For 10 crystals of space group P2/m that contain tellurium, density and lattice parameter a were computed. The method was PBE+D3(BJ), and the program was GPAW. The table shows the results. The mean atomic mass is not a calculated result. It follows from the formula.

```
crystal     density (g/cm³)  a (Å)  mean atomic mass (u)
Bi4Te5Se               7.86   7.50                 155.3
BiSbTe3                7.21   7.49                 142.7
SbAsTeSe2              6.20   6.93                  96.4
Hf3TiTe8               8.05   6.66                 133.7
ScSbTeSe2              5.63   7.00                  90.5
Bi4Te3Se3              7.85   7.38                 145.6
As4Te3S3               5.55   6.47                  77.9
Ga4TeSe2S              4.90   6.58                  74.6
Bi4Te3S3               7.40   7.12                 131.5
ZrHf2SnTe8             7.42   6.98                 132.3
```

Where the lattice parameter a is larger, the mean atomic mass is mostly higher too. ScSbTeSe2 does not follow this. Its lattice parameter a is larger than that of Hf3TiTe8, 7.00 Å against 6.66 Å. Yet its mean atomic mass is lower: 90.5 u against 133.7 u. The lattice parameter a is largest for Bi4Te5Se (7.50 Å) and smallest for As4Te3S3 (6.47 Å).